The table lists the elastic constant C13, mean nearest-neighbour distance, minimum optical phonon frequency and elastic constant C12 of 12 crystals that contain indium. All values were calculated with MACE-MPA-0 in MACE.

```
crystal             C13 (GPa)  mean nearest-neighbour distance (Å)  min. optical phonon at Γ (cm⁻¹)  C12 (GPa)
LiInTl2Cl6 (P-3m1)        1.1                               2.7031                              -41      10.43
AlIn2As3 (I-4m2)         50.3                               2.5859                               57      26.55
AlIn4Sb5 (R3m)           24.0                               2.8040                               25      29.40
Al2In5As5P2 (R3m)        36.6                               2.5622                               26      43.70
In2AsP (I-42d)           52.0                               2.6077                               64      51.84
ScInSe3 (P6_3/mmc)       24.6                               2.6873                               32      68.81
Y2ScInN4 (R-3m)          79.8                               2.3653                               79      97.69
YGaInN3 (P3m1)           83.0                               2.2802                               35     127.49
Y2GaInO6 (R3)            93.6                               2.1028                              131     136.85
InFe2Co4Si (R-3m)       122.6                               2.3755                              125     136.97
Ca2InAuO4 (P4/mmm)        5.9                               2.2571                             -132     159.09
MgHfIn2O6 (P-6m2)        91.5                               2.0596                              -74     182.79
```

AlIn4Sb5 has the largest mean nearest-neighbour distance in the table, 2.8040 Å. MgHfIn2O6 has the smallest mean nearest-neighbour distance, 2.0596 Å. The table shows a trend. Where the elastic constant C12 is higher, the mean nearest-neighbour distance is mostly smaller. One exception is ScInSe3. It has a higher elastic constant C12 than AlIn2As3 (68.81 GPa against 26.55 GPa), but its mean nearest-neighbour distance is larger (2.6873 Å against 2.5859 Å). The table lists phonon frequencies. Imaginary frequencies are written as negative numbers. Where one appears, the structure is not stable in this form.